Computed minimum direct gaps for crystals that contain molybdenum

The table lists the minimum direct gaps of 9 crystals that contain molybdenum, as calculated with HSE06@PBE in GPAW 26.7.0. The crystal structures had been relaxed beforehand with PBE+D3(BJ). Values of mean atomic mass are taken from the formula and were not calculated.

\begin{tabular}{lrr}
\hline
crystal & mean atomic mass (u) & minimum direct gap (eV) \\
\hline
W2Mo2SeS7 (Pm) & 71.91 & 1.83 \\
WMo3Se3S5 (P3m1) & 72.41 & 2.01 \\
WMo2Se2S4 (Cm) & 73.55 & 1.97 \\
WMo3Se4S4 (Pm) & 76.32 & 1.61 \\
Mo4Te3S5 (Pm) & 77.24 & 1.49 \\
W2Mo2Se5S3 (Pm) & 87.55 & 1.58 \\
Mo2TeSe3 (Pmn2\_1) & 92.74 & 1.23 \\
WMoTeSe3 (P2/m) & 107.38 & 1.43 \\
W3MoTe2Se6 (Pmm2) & 114.71 & 1.38 \\
\hline
\end{tabular}

In general, the mean atomic mass is lower where the minimum direct gap is larger. Not all crystals follow this pattern. For WMo3Se3S5, the minimum direct gap is 2.01 eV and thus larger than the 1.83 eV of W2Mo2SeS7, while the mean atomic mass of WMo3Se3S5 (72.41 u) is higher than that of W2Mo2SeS7 (71.91 u). The largest minimum direct gap in the table is found for WMo3Se3S5 (2.01 eV), the smallest for Mo2TeSe3 (1.23 eV). The mean minimum direct gap is 1.38 eV for the 4 crystals that contain tellurium and 1.80 eV for all others.